**Formation energy and volume per atom computed for crystals that contain indium**

For 10 crystals that contain indium, the formation energy and volume per atom were calculated at the PBEsol level using VASP 6.6.1. The results are collected in the following table. The mean atomic mass follows from the formula alone and is not computed.

\begin{tabular}{lrrrr}
\hline
crystal & structure & formation energy (eV/atom) & mean atomic mass (u) & volume per atom (Å³) \\
\hline
InTe3 & R3m & -0.0155 & 124.40 & 29.59 \\
Ga2InSb3 & R3 & -0.0814 & 103.26 & 30.49 \\
GaIn2Sb2P & I-4m2 & -0.1009 & 95.64 & 29.37 \\
Ga3In2As5 & I-4m2 & -0.2457 & 81.34 & 24.84 \\
Li4GaIn2Bi & R-3m & -0.3081 & 67.01 & 18.90 \\
La2InRu6Si3 & Pmm2 & -0.4342 & 90.28 & 17.33 \\
NaIn2AgSe4 & I-4 & -0.5579 & 84.55 & 28.75 \\
Zn2In2CdO6 & R3m & -1.4186 & 51.71 & 13.50 \\
Sc2GaIn3Cu6O12 & P-31m & -1.6155 & 44.89 & 12.87 \\
LuTa2InO8 & P2 & -2.8713 & 64.97 & 12.26 \\
\hline
\end{tabular}

As a rule, though not without exception, a crystal with a larger volume per atom also has a higher formation energy. The trend does not hold for every pair. NaIn2AgSe4 has the larger volume per atom (28.75 Å³ against 18.90 Å³), yet its formation energy is lower than that of Li4GaIn2Bi (−0.5579 eV/atom against −0.3081 eV/atom). For the 3 entries that contain oxygen, the volume per atom averages 12.88 Å³. For all other entries it averages 25.61 Å³. The volume per atom is largest for Ga2InSb3 and smallest for LuTa2InO8, at 30.49 Å³ and 12.26 Å³ respectively.